Computed band gap, density and shortest interatomic distance of crystals that contain fluorine

Below are the band gap, density and shortest interatomic distance of 8 crystals that contain fluorine. Every value was computed with r2SCAN using the unnamed code.

```
crystal          structure  band gap (eV)  density (g/cm³)  shortest distance (Å)
RbBiF6                 R-3           3.87             5.07                   2.01
ZnF2               anatase           4.36             4.48                   2.02
KRb2TlF6             Fm-3m           4.49             4.39                   2.16
RbGeF3    cubic perovskite           2.06             4.13                   2.21
Rb2KAsF6             Fm-3m           4.98             3.54                   2.05
MgF2                rutile           8.06             3.17                   1.98
LiF              CsCl type           8.91             2.70                   2.18
KF               NiAs type           6.86             2.57                   2.66
```

On the whole, crystals with a larger band gap have a lower density, though the trend is not strict. One exception is ZnF2 against RbGeF3: ZnF2 has the larger band gap (4.36 eV against 2.06 eV), yet its density is higher, at 4.48 g/cm³ compared with 4.13 g/cm³.